Calculated band gaps for 10 crystals that contain hydrogen (LDA, Quantum ESPRESSO). Geometries: taken from a prior relaxation with rev-vdW-DF2. The mean atomic mass needs no calculation beyond the formula.

```
crystal   structure  mean atomic mass (u)  band gap (eV)
FeAgH4         Cmmm                    28           0.00
LiFeH4         Cmmm                    11           0.00
ScAuH2F2        R3m                    47           0.00
CoH2O2        P-3m1                    19           0.00
ScInH2F2        R3m                    33           0.58
NiH2O2        P-3m1                    19           0.68
Si3H          P-3m1                    21           0.76
PbHClO         C2/m                    65           2.70
NaScH2F2        R3m                    18           3.03
KScH2F2         R3m                    21           3.16
```

In this table the band gap and the mean atomic mass show no clear relation.